The table lists the maximum zone-centre phonon frequency without LO shift and band gap of 8 crystals that contain antimony. All values were calculated with rVV10 in the unnamed plane-wave code. Calculations of this kind do not show whether all of these crystals can be made. Some of them exist only on paper.

| crystal | structure | max. phonon at Γ, no LO shift (cm⁻¹) | band gap (eV) |
|---|---|---|---|
| ScSbTe2Se | R3m | 231 | 0.79 |
| ScGe2SbSe5 | P3m1 | 250 | 0.61 |
| SnBiSbTe4 | R3m | 148 | 0.23 |
| GeSb4Te7 | P-3m1 | 159 | 0.15 |
| In2GeSb2Te7 | P3m1 | 156 | 0.00 |
| Sb2As2S3 | R-3m | 268 | 0.00 |
| Ga3GeSbSe7 | P3m1 | 216 | 0.00 |
| Sb4Te4SeS | P2/m | 171 | 0.00 |

The band gap and the maximum zone-centre phonon frequency without LO shift show no clear relation in this table.